### Calculated ionisation energy, electron affinity and band gap of films that contain germanium

For 6 films that contain germanium, the ionisation energy, electron affinity and band gap were calculated with rVV10, using VASP. The values are given in the table below. The geometries were taken from an earlier relaxation with PBE.

```
crystal,crystal structure,film,ionisation energy (eV),electron affinity (eV),band gap (eV)
Sc2GeTe3Se(010),Imm2,8.8 Å,4.7,4.2,0.5
Si2GeN4(010),P2_1/m,7.5 Å,6.0,5.1,0.9
NaGeN(11-20),P6_3mc,9.3 Å,3.3,2.4,0.9
ZnGeN2(11-20),R3m,9.7 Å,5.6,5.3,0.2
Sc2GeTe2Se2(100),Imm2,5.7 Å,4.9,4.2,0.7
SiGe(010),Pmm2,"13.9 Å, H-capped",4.6,3.7,0.9
```

Crystals with a higher ionisation energy mostly have a larger electron affinity as well. This does not hold for Si2GeN4(010) and ZnGeN2(11-20). The ionisation energy of Si2GeN4(010) is higher (6.0 eV against 5.6 eV), but its electron affinity is smaller (5.1 eV against 5.3 eV).